### Band gaps for a set of crystals that contain cadmium

The table lists the band gaps of 11 crystals that contain cadmium, calculated with r2SCAN in GPAW. Unlike the other columns, the mean atomic mass comes from the formula alone.

```
crystal             mean atomic mass (u)  band gap (eV)
CdPb3Te2S2 (R-3m)                 131.67            0.9
ZnCd4Te5 (Imm2)                   115.30            1.2
Cd3Te2Se (I-4m2)                  111.90            1.0
Cd2TeSe (F-43m)                   107.85            0.7
ZrCd3 (Cu3Au type)                107.11            0.0
Cd3HgSe4 (Pm)                     106.71            0.6
Zn3CdTe4 (Pm-3m)                  102.37            0.0
Cd2TeS (R3m)                       96.12            0.4
CdHgS2 (Pmn2_1)                    94.28            0.7
Cd3AsP (Cmme)                      88.63            0.0
CdSnO2 (P4/nmm)                    65.78            0.0
```

Crystals with a larger band gap mostly have a higher mean atomic mass as well. Against this tendency, CdHgS2 has a larger band gap than ZrCd3 (0.7 eV against 0.0 eV) and yet a lower mean atomic mass (94.28 u against 107.11 u).